## Crystals of space group I4/mmm: minimum direct gaps

For 12 crystals of space group I4/mmm, the table gives minimum direct gaps. The values come from HSE06 calculations that I run in the unnamed plane-wave code. The structures come from an earlier relaxation with PBEsol, not with the method used here. The column with the mean atomic mass needs no calculation beyond the formula.

```
crystal,mean atomic mass (u),minimum direct gap (eV)
Pb5Te4Se,162.54,0.775
Tl2Pb3O5F2,95.70,2.342
In2Pb3O5F2,80.77,3.193
K2Na3I5,78.17,4.681
Ba2Zn3As2O2,72.52,1.149
Sc2Pb3O5F2,69.13,3.492
K2Na3Br5,54.67,5.327
Sr2ZrO4,47.21,4.934
Ca4As2O,46.59,2.189
Sc2SeO2,40.18,3.150
YSc2GaN4,38.07,1.543
YSc2N3,36.81,1.266
```

K2Na3Br5 has the largest minimum direct gap in the table, 5.327 eV, and Pb5Te4Se the smallest, 0.775 eV. In this table, the mean atomic mass does not follow the minimum direct gap in any clear way.